Computed ionisation energy and electron affinity for a set of films that contain aluminium

Using VASP at the HSE06 level, we calculated the ionisation energy and electron affinity of 13 films that contain aluminium. The results are tabulated below. Before these calculations, all structures had been relaxed with PBEsol.

\begin{tabular}{lrrrr}
\hline
crystal & crystal structure & film & ionisation energy (eV) & electron affinity (eV) \\
\hline
AlInAs2(11-20) & R3m & 8.3 Å & 5.56 & 3.77 \\
AlH3(11-20) & R-3c & 6.6 Å & 6.97 & 3.61 \\
Al2GaSb3(010) & Imm2 & 19.6 Å & 5.11 & 3.89 \\
LiAlO2(001) & P4\_12\_12 & 7.8 Å & 7.48 & 2.07 \\
Al3In2P5(11-20) & R3m & 8.0 Å & 5.98 & 3.96 \\
AlSb(110) & zinc blende & 13.1 Å & 5.28 & 4.04 \\
Al2SbAs(11-20) & R3m & 4.2 Å & 5.83 & 3.49 \\
Al2GaAs3(100) & Imm2 & 6.0 Å & 5.69 & 4.84 \\
GaAlAs2(11-20) & P3m1 & 4.0 Å & 6.09 & 3.46 \\
Al4GaSb5(11-20) & R3m & 8.7 Å & 5.20 & 3.95 \\
LiAlS2(11-20) & R3m & 11.3 Å & 6.63 & 3.41 \\
AlBN2(010) & Pmc2\_1 & 15.0 Å & 6.00 & 2.87 \\
AlAs(110) & zinc blende & 4.0 Å & 6.12 & 3.51 \\
\hline
\end{tabular}

Al2GaAs3(100) tops the table for electron affinity with 4.84 eV, while LiAlO2(001) comes last with 2.07 eV. There is a broad tendency for a larger electron affinity to go with a lower ionisation energy. Compare AlH3(11-20) with AlBN2(010): the former has the larger electron affinity, at 3.61 eV against 2.87 eV, but its ionisation energy of 6.97 eV is higher than the 6.00 eV of AlBN2(010). Averaged over the 4 crystals that contain gallium, the electron affinity is 4.04 eV. The remaining crystals average 3.41 eV.